Crystals of space group P-3m1, Young's modulus and elastic constant C11 from calculation

The Young's modulus and elastic constant C11 of 12 crystals of space group P-3m1 were calculated with LDA in VASP 6.6.1 and are tabulated below.

\begin{tabular}{lrr}
\hline
crystal & Young's modulus (GPa) & C11 (GPa) \\
\hline
CrWMo2N4 & 604.68 & 688.26 \\
HfTi2CN2 & 477.53 & 526.81 \\
Mg2ZnO3 & 268.72 & 349.54 \\
Ca2MgO3 & 221.88 & 249.17 \\
ScAlCu2O4 & 160.47 & 246.80 \\
MgBe2P2 & 154.50 & 210.09 \\
Si2SeS3 & 75.78 & 197.44 \\
CaBe2As2 & 127.54 & 172.81 \\
Ba2TiNbS6 & 43.04 & 103.22 \\
LiAuSn2 & 47.84 & 72.57 \\
Na2PdC2 & 61.01 & 51.51 \\
Cs2PdC2 & 37.91 & 39.02 \\
\hline
\end{tabular}

The elastic constant C11 broadly follows the Young's modulus: crystals whose Young's modulus is higher mostly have a higher elastic constant C11. Although the Young's modulus of Na2PdC2 is higher than that of Ba2TiNbS6 (61.01 GPa against 43.04 GPa), its elastic constant C11 is lower (51.51 GPa against 103.22 GPa). Among these crystals the Young's modulus is highest for CrWMo2N4 (604.68 GPa) and lowest for Cs2PdC2 (37.91 GPa).